Below are 7 films that contain magnesium with their electron affinity, band gap and ionisation energy, each calculated with HSE06 using the unnamed code. We took the structures as relaxed with r2SCAN and did not relax them again.

```
crystal             crystal structure    film  electron affinity (eV)  band gap (eV)  ionisation energy (eV)
MgMoN2(11-20)                P6_3/mmc   7.2 Å                     3.1           0.77                     3.9
Mg4NiO5(100)                     C2/m   8.6 Å                     3.7           0.33                     4.0
Mg2Ge(110)               antifluorite  13.5 Å                     3.3           0.78                     4.1
MgZn2N2(11-20)                  P-3m1   6.6 Å                     3.3           1.72                     5.0
MgZn2Cd2Te5(11-20)                R3m   4.5 Å                     2.9           3.08                     6.0
Li2MgZrO4(100)                  I-4m2  10.5 Å                     1.5           4.70                     6.2
MgGa2SiN4(100)                  I-42m   6.8 Å                     5.8           0.71                     6.5
```

Of all the crystals listed, MgGa2SiN4(100) has the largest electron affinity (5.8 eV) and Li2MgZrO4(100) the smallest (1.5 eV). On the whole, a larger electron affinity goes with a smaller band gap, but not in every case. One exception is MgZn2N2(11-20), with an electron affinity of 3.3 eV and a band gap of 1.72 eV, compared with MgMoN2(11-20), with an electron affinity of 3.1 eV and a band gap of 0.77 eV. Its electron affinity is larger, but its band gap is larger. Crystals that contain nitrogen, 3 in this table, average 4.1 eV in electron affinity, while the others average 2.9 eV.